Crystals of space group R3m that contain antimony compared by band gaps

Here are 6 crystals of space group R3m that contain antimony with their band gaps. The values come from HSE06 calculations run in the unnamed code. The crystal structures were relaxed beforehand with a different method, LDA. The mean atomic mass is taken from the formula, not from any of the calculations.

```
crystal      mean atomic mass (u)  band gap (eV)
GaIn3SbP3                    78.6            0.9
Al2InBSb4                    83.3            0.0
GaAlSb2                      85.1            1.2
Al3Ga4InSb8                  90.5            1.0
AlGa4In3Sb8                 101.5            0.6
GaInSb2                     107.0            0.4
```

The largest band gap here belongs to GaAlSb2, at 1.2 eV. The smallest band gap belongs to Al2InBSb4, at 0.0 eV. In this set, knowing the mean atomic mass doesn't tell you much about the band gap.